**The density, transverse speed of sound and volume per atom of crystals of space group C2**

The table below holds the density, transverse speed of sound and volume per atom of 19 crystals of space group C2. All values were calculated with PET-MAD-S 1.6+D3(BJ) in UPET 0.3.1.

```
crystal         density (g/cm³)  transverse speed of sound (km/s)  volume per atom (Å³)
Mg2CdHg3Te6                6.19                              1.30                  34.2
In2Ag2TeSe3                5.83                              1.38                  28.8
In2Ag2Te3Se                5.92                              1.41                  31.8
Cd2CuAg3Ge2Te8             6.00                              1.54                  30.8
Cd2Cu3AgGe2Te8             6.05                              1.72                  29.0
Zn2Cd4Te3S3                5.37                              1.81                  27.3
Zn2Cd4TeS5                 4.95                              1.98                  24.3
V2AuSbO7                   5.63                              2.04                  14.3
AlIn3Sb2P2                 4.98                              2.27                  28.2
Zn4Ge2SnPbAs8              5.81                              2.45                  23.8
Ga3In2As5                  5.50                              2.51                  24.5
Al2Cu2SeS3                 3.94                              2.85                  18.8
Ga3In2P5                   4.49                              3.06                  21.9
Y2Sc2GaInN6                6.01                              3.12                  12.3
Sc2In2N3F3                 5.16                              3.16                  13.5
TaNbP2                     8.95                              3.38                  15.6
Nb4As3P                    7.72                              3.51                  16.9
Ga3In2N5                   6.60                              3.55                  12.8
HfSi2Ge3N8                 6.06                              3.91                  11.0
```

No crystal in the table exceeds the transverse speed of sound of HfSi2Ge3N8 (3.91 km/s), and none falls below that of Mg2CdHg3Te6 (1.30 km/s). As a tendency, crystals whose transverse speed of sound is higher have a smaller volume per atom. The tendency does not hold for Ga3In2P5 and V2AuSbO7: the transverse speed of sound of Ga3In2P5 is higher (3.06 km/s against 2.04 km/s), but its volume per atom, 21.9 Å³, is larger than that of V2AuSbO7, 14.3 Å³. The transverse speed of sound hardly separates Ga3In2P5 from Y2Sc2GaInN6, at 3.06 km/s and 3.12 km/s, while the volume per atom does, at 21.9 Å³ and 12.3 Å³. A mean transverse speed of sound of 1.59 km/s holds for the 7 crystals that contain tellurium, and one of 2.98 km/s for the others. The series Ga3In2N5 3.55 km/s, Ga3In2P5 3.06 km/s, Ga3In2As5 2.51 km/s changes one element down a group, and the transverse speed of sound decreases at each step.